I used GPAW 26.7.0 with rSCAN to calculate the effective electron mass, mean nearest-neighbour distance and minimum direct gap of 12 crystals that contain gallium, and the table lists the results.

\begin{tabular}{lrrrr}
\hline
crystal & structure & electron mass (mₑ) & mean nearest-neighbour distance (Å) & minimum direct gap (eV) \\
\hline
GaAuS2 & I-42d & 0.08 & 2.3573 & 0.345 \\
Ga2AsP & R3m & 0.11 & 2.3947 & 1.414 \\
YAl2GaN4 & P3m1 & 0.28 & 1.9443 & 3.045 \\
GaB5As6 & Pmm2 & 0.29 & 2.1047 & 0.667 \\
AlGa3P4 & P3m1 & 0.30 & 2.3687 & 1.886 \\
YGaO3 & P6\_3/mmc & 0.36 & 2.0026 & 3.357 \\
LiGaS2 & I-42d & 0.37 & 2.3264 & 3.541 \\
Ga2CS & P3m1 & 0.39 & 2.0815 & 1.620 \\
GaInCu2O4 & P-3m1 & 0.46 & 1.9097 & 1.489 \\
LuGaO3 & cubic perovskite & 0.50 & 2.0592 & 4.331 \\
LaGaO3 & cubic perovskite & 0.62 & 2.1100 & 4.089 \\
ScAl2GaN4 & P3m1 & 0.94 & 1.9242 & 3.515 \\
\hline
\end{tabular}

- Where one crystal has a larger effective electron mass than another, its minimum direct gap is in most cases larger too.
- The tendency does not hold for GaInCu2O4 and YAl2GaN4. The effective electron mass is 0.46 mₑ for GaInCu2O4 and 0.28 mₑ for YAl2GaN4, so it is larger for GaInCu2O4, whereas the minimum direct gap of GaInCu2O4 (1.489 eV) is smaller than that of YAl2GaN4 (3.045 eV).
- Ga2CS and YGaO3 also depart from the tendency. Although the effective electron mass of Ga2CS is larger, at 0.39 mₑ compared with 0.36 mₑ for YGaO3, its minimum direct gap (1.620 eV) is smaller than that of YGaO3 (3.357 eV).
- The effective electron mass is largest for ScAl2GaN4 and smallest for GaAuS2, with values of 0.94 mₑ and 0.08 mₑ.

Not all of these crystals are necessarily possible to make, and calculations of this kind do not settle the question. Some exist only on paper.